A survey of band gaps in crystals that contain carbon

The table summarizes MGGAC results from VASP for the band gaps of 12 crystals that contain carbon. Before these calculations, all structures were relaxed with HSE06+D3. The mean atomic mass in the table requires no calculation, since it follows from the formula.

```
crystal            mean atomic mass (u)  band gap (eV)
CO2 (Pbcn)                        14.67           7.89
Te2C (Pnma)                       89.07           1.37
CO2 (Pnma)                        14.67           7.90
H3SeC4 (P2_1/c)                   16.25           2.79
Se2C (Pnma)                       56.65           2.97
SiH9C3Cl (P2_1/m)                  7.76           7.08
Te2C (Pbcn)                       89.07           1.36
AuCN (P6mm)                       74.33           1.73
Se2C (Pbcn)                       56.65           2.87
AgCN (P6mm)                       44.63           2.34
CS2 (Pbcn)                        25.38           3.75
CS2 (Pnma)                        25.38           3.84
```

There is a general trend for the mean atomic mass to be lower where the band gap is larger. Se2C (Pnma) does not fit this tendency: its band gap is larger than that of H3SeC4 (2.97 eV against 2.79 eV), yet its mean atomic mass is higher (56.65 u against 16.25 u). Of all entries, CO2 (Pnma) shows the largest band gap, 7.90 eV, and Te2C (Pbcn) the smallest, 1.36 eV.